# Films with (111) faces: work function and density of states near the Fermi level

This table covers 10 films with (111) faces. For each one it gives the work function and density of states near the Fermi level. We calculated these with PBEsol, using Quantum ESPRESSO 7.5.

| crystal | crystal structure | film | work function (eV) | DOS within 0.2 eV of the Fermi level (states/eV per atom) |
|---|---|---|---|---|
| W(111) | Pm-3n | 4.0 Å | 4.621 | 1.480 |
| K2MoCl6(111) | Fm-3m | 22.5 Å | 5.142 | 0.579 |
| La3Mg(111) | – | 9 Å, La at the surface | 3.105 | 1.319 |
| Mo(111) | – | 8 Å, Mo at the surface | 4.108 | 0.728 |
| In(111) | bcc | 10.7 Å | 3.846 | 0.522 |
| Mg3Sc(111) | Cu3Au type | 7.8 Å | 3.719 | 0.999 |
| Sc5Ga6In9(111) | – | 13 Å, Ga at the surface | 4.078 | 0.484 |
| ScIn3(111) | Cu3Au type | 12.9 Å | 4.120 | 0.552 |
| Cu3Au(111) | Cu3Au type | 8.6 Å | 5.024 | 0.299 |
| ScIr3(111) | Cu3Au type | 11.2 Å | 4.609 | 1.035 |

There is no clear trend between density of states near the Fermi level and work function in this set of crystals. Of the crystals in the table, 3 contain indium. On average, their density of states near the Fermi level is 0.519 states/eV per atom. For the remaining ones it is 0.920 states/eV per atom.